Results for point defects in crystals that contain scandium: defect formation energy and density of states near the Fermi level

This table gives calculated values of the defect formation energy and density of states near the Fermi level for 12 point defects in crystals that contain scandium. All calculations were carried out with r2SCAN in GPAW.

| crystal | crystal structure | defect | defect formation energy (eV) | DOS within 0.4 eV of the Fermi level (states/eV per atom) |
|---|---|---|---|---|
| Ba3Sc2HfO9 | P-3m1 | Ba vacancy (site 1 of 2), cell of 29 atoms | 10.28 | 0.936 |
| Mg2Sc | P6_3/mmc | Ar interstitial, cell of 25 atoms | 4.77 | 0.863 |
| ScIr2 | cubic Laves | Ir vacancy, cell of 23 atoms | 2.09 | 0.747 |
| ScCu2IN2 | P-6m2 | Cu vacancy, cell of 23 atoms | 1.03 | 0.709 |
| CaScPt4 | F-43m | Pt-on-Sc antisite, cell of 24 atoms | 2.37 | 0.620 |
| ScTaGa2Pt2 | Pmc2_1 | Pt vacancy (4-fold site), cell of 23 atoms | 2.05 | 0.527 |
| ScCd3 | P6_3/mmc | Cd-on-Sc antisite, cell of 24 atoms | 0.42 | 0.506 |
| ScAu3 | P6_3/mmc | Au-on-Sc antisite, cell of 24 atoms | 0.05 | 0.440 |
| Sc4Ir7Si6 | Im-3m | Sc-on-Si antisite, cell of 34 atoms | 1.20 | 0.407 |
| ScBe5 | P6/mmm | Be vacancy (6-fold site), cell of 35 atoms | 1.35 | 0.288 |
| ScTaC2 | Pmmn | Ta vacancy, cell of 31 atoms | 9.63 | 0.286 |
| YSc3B8 | P6/mmm | C interstitial, cell of 25 atoms | 2.46 | 0.265 |

The highest defect formation energy here is that of the Ba vacancy in Ba3Sc2HfO9, 10.28 eV, and the lowest is found for the Au-on-Sc antisite in ScAu3, 0.05 eV. The density of states near the Fermi level and the defect formation energy do not appear to be related in any clear way for these crystals. Although the density of states near the Fermi level of the Be vacancy in ScBe5 (0.288 states/eV per atom) is almost equal to that of the Ta vacancy in ScTaC2 (0.286 states/eV per atom), their defect formation energies differ clearly, at 1.35 eV and 9.63 eV.

All defects are neutral, and their energies refer to atoms exchanged with the pure elements.